Computed values of the Poisson's ratio and net spin moment per atom are given for 12 crystals of space group Fm-3m that contain iron. We used PBEsol within VASP 6.6.1.

| crystal | Poisson's ratio | net moment per atom (μB) |
|---|---|---|
| Sr2HfFeO6 | 0.258 | 0.200 |
| Ba2FeTeO6 | 0.279 | 0.418 |
| Ba2FeWO6 | 0.290 | 0.400 |
| Sr2LuFeO6 | 0.298 | 0.300 |
| FeNi6Pt | 0.305 | 0.862 |
| FeW3 | 0.319 | 0.460 |
| Sr2YFeO6 | 0.324 | 0.300 |
| Fe3Ni | 0.324 | 2.110 |
| Ba2NbFeO6 | 0.326 | 0.486 |
| TaFe3 | 0.328 | 1.248 |
| GaFe3 | 0.343 | 1.473 |
| Fe3W | 0.355 | 1.343 |

In most cases, the crystals with a higher Poisson's ratio also have a larger net spin moment per atom. Sr2YFeO6 and Ba2FeTeO6 run against this trend. Sr2YFeO6 has the higher Poisson's ratio (0.324 against 0.279). Yet its net spin moment per atom is smaller (0.300 μB against 0.418 μB). Fe3Ni and Ba2NbFeO6 nearly match in Poisson's ratio (0.324 against 0.326). In net spin moment per atom they differ clearly (2.110 μB against 0.486 μB). Averaged over the 6 crystals that contain oxygen, the net spin moment per atom is 0.351 μB. The other crystals give a mean of 1.249 μB.